## Calculated distance to the site's neighbours and change in volume per atom of point defects in crystals that contain silicon

Below are 16 point defects in crystals that contain silicon with their distance to the site's neighbours and change in volume per atom. All values were calculated with PBE using CP2K 2026.2.

```
crystal,crystal structure,defect,mean distance to neighbours (Å),change in volume (%)
LaTi3Si4,Pm,6.25% Sb,2.86,1.5
CoNi4Si10,I4/mmm,5% As,2.61,1.4
Si8GeC7,Pm,12.5% P,1.89,-0.1
Si3Ge4Sn,Amm2,"As-doped, cell of 32 atoms",2.56,0.8
Ta5Si3,I4/mcm,10% Nb,2.57,0.2
Si5Ge,Cmc2_1,25% P,2.35,-1.3
SiGe5,R3,"Ga-doped, cell of 24 atoms",2.48,0.5
LiAlSi,P4/nmm,25% Cd,2.90,3.1
TiPdSi2,P2_1/m,25% Nb,2.67,0.4
V3Si,Pm-3n,25% Zn,2.69,1.3
TaSi3Ge4,P-43m,8.33% Al,2.54,0.3
Si3C,P-4m2,8.33% Sb,2.48,4.2
Si3Ge5Sn2,R3m,5% C,2.16,-3.1
Si,Ia-3,3.12% As,2.46,0.1
Si3Ge5,Cm,"Al-doped, cell of 32 atoms",2.45,0.2
Si8Ge3C5,P-4,"N-doped, cell of 32 atoms",2.07,-0.2
```

Distance to the site's neighbours and change in volume per atom tend to rise together in this table. The tendency fails for TiPdSi2 with 25% Nb and Si3C with 8.33% Sb. Although TiPdSi2 with 25% Nb has the larger distance to the site's neighbours (2.67 Å against 2.48 Å), its change in volume per atom is smaller (0.4 % against 4.2 %). The largest distance to the site's neighbours in the table belongs to LiAlSi with 25% Cd (2.90 Å), the smallest to Si8GeC7 with 12.5% P (1.89 Å). The mean distance to the site's neighbours is 2.15 Å among the 3 crystals that contain carbon and 2.56 Å among the rest.